Calculated density of states near the Fermi level, work function, surface energy and mean nearest-neighbour distance for films that contain molybdenum

Below are density of states near the Fermi level, work function, surface energy and mean nearest-neighbour distance of 8 films that contain molybdenum. We calculated them with the unnamed code at the r2SCAN level.

\begin{tabular}{lrrrrrr}
\hline
crystal & crystal structure & film & DOS within 0.2 eV of the Fermi level (states/eV per atom) & work function (eV) & surface energy (J/m²) & mean nearest-neighbour distance (Å) \\
\hline
Ti3Al2Mo(10-10) & P-3m1 & 3.9 Å & 1.21 & 4.02 & 2.4 & 2.6469 \\
Nb2Mo3(110) & C2/m & 12.7 Å & 0.74 & 3.99 & 3.1 & 2.6780 \\
W3MoSi8(010) & Cmmm & 3.9 Å & 1.00 & 4.53 & 2.6 & 2.4905 \\
TiNbMo2(010) & Imm2 & 8.9 Å & 1.00 & 4.47 & 2.5 & 2.6254 \\
Ti2MoSi6(001) & C222 & 12.9 Å & 0.58 & 3.67 & 2.1 & 2.5434 \\
TiMoC2(11-20) & P-6m2 & 7.1 Å & 0.51 & 3.94 & 2.3 & 2.0171 \\
NbW2Mo3(100) & C2/m & 19.0 Å & 0.58 & 4.08 & 3.9 & 2.6929 \\
CoMo2S4(110) & C2/m & 9.2 Å & 0.59 & 4.90 & 1.0 & 2.2882 \\
\hline
\end{tabular}

The largest mean nearest-neighbour distance in the table belongs to NbW2Mo3(100), at 2.6929 Å. The smallest belongs to TiMoC2(11-20), at 2.0171 Å. The surface energy tends to follow the mean nearest-neighbour distance. Higher values of one mostly come with higher values of the other. An example against the trend: Ti3Al2Mo(10-10) has a mean nearest-neighbour distance of 2.6469 Å, W3MoSi8(010) one of 2.4905 Å. The surface energy of Ti3Al2Mo(10-10) is 2.4 J/m², which is lower than 2.6 J/m² for W3MoSi8(010).